## Crystals that contain thallium and their calculated minimum direct gaps

This table reports calculated minimum direct gaps for 8 crystals that contain thallium. The calculations used PBEsol in FLEUR MaX-R8.1. The calculations used structures previously relaxed with PBE. The mean atomic mass follows from the formula alone and was not calculated.

| crystal | structure | minimum direct gap (eV) | mean atomic mass (u) |
|---|---|---|---|
| Cs2GaTlF6 | Fm-3m | 5.09 | 65.39 |
| LiInTl2F6 | Fm-3m | 3.97 | 64.45 |
| LiInTl2Cl6 | P-3m1 | 3.46 | 74.32 |
| TlCl | rock salt | 2.41 | 119.91 |
| Tl3BrCl2 | P-6m2 | 2.08 | 127.32 |
| Tl2BrCl | P4/mmm | 1.93 | 131.03 |
| In2Tl2IBr2Cl | P4mm | 1.43 | 120.07 |
| NbTlC2 | P6_3mc | 0.42 | 80.33 |

The minimum direct gap of Cs2GaTlF6, 5.09 eV, is the largest minimum direct gap in the set. At the other end lies NbTlC2, with 0.42 eV. In most cases, the mean atomic mass is lower where the minimum direct gap is larger. Comparing Tl3BrCl2 with NbTlC2 gives a counterexample. The minimum direct gap of Tl3BrCl2 (2.08 eV) exceeds that of NbTlC2 (0.42 eV), while the mean atomic mass of Tl3BrCl2 (127.32 u) is higher than that of NbTlC2 (80.33 u).